In the table, 7 crystals of space group P3m1 are listed together with their Poisson's ratio, transverse speed of sound, elastic constant C33 and elastic constant C12, obtained from PBEsol calculations performed in the unnamed plane-wave code.

| crystal | Poisson's ratio | transverse speed of sound (km/s) | C33 (GPa) | C12 (GPa) |
|---|---|---|---|---|
| MgCdO2 | 0.377 | 2.4 | 185.2 | 83 |
| Cd6Se5S | 0.369 | 1.7 | 84.3 | 45 |
| Zn2Cd2SeS3 | 0.344 | 2.2 | 117.8 | 51 |
| Zn2Cd2TeSe2S | 0.344 | 1.9 | 103.3 | 43 |
| Al3CoNiRu | 0.282 | 3.8 | 378.5 | 127 |
| ZrHfTiN3 | 0.243 | 4.3 | 456.4 | 144 |
| GaBAs2 | 0.232 | 3.3 | 245.2 | 53 |

The Poisson's ratios roughly run against the elastic constants C33, with the lower Poisson's ratios found mostly among the crystals of higher elastic constant C33. This does not hold for MgCdO2 compared with Zn2Cd2TeSe2S. With a higher elastic constant C33, 185.2 GPa versus 103.3 GPa, MgCdO2 nonetheless has a higher Poisson's ratio, 0.377 versus 0.344. A mean Poisson's ratio of 0.358 is obtained for the 4 crystals that contain cadmium, compared with 0.252 for the others.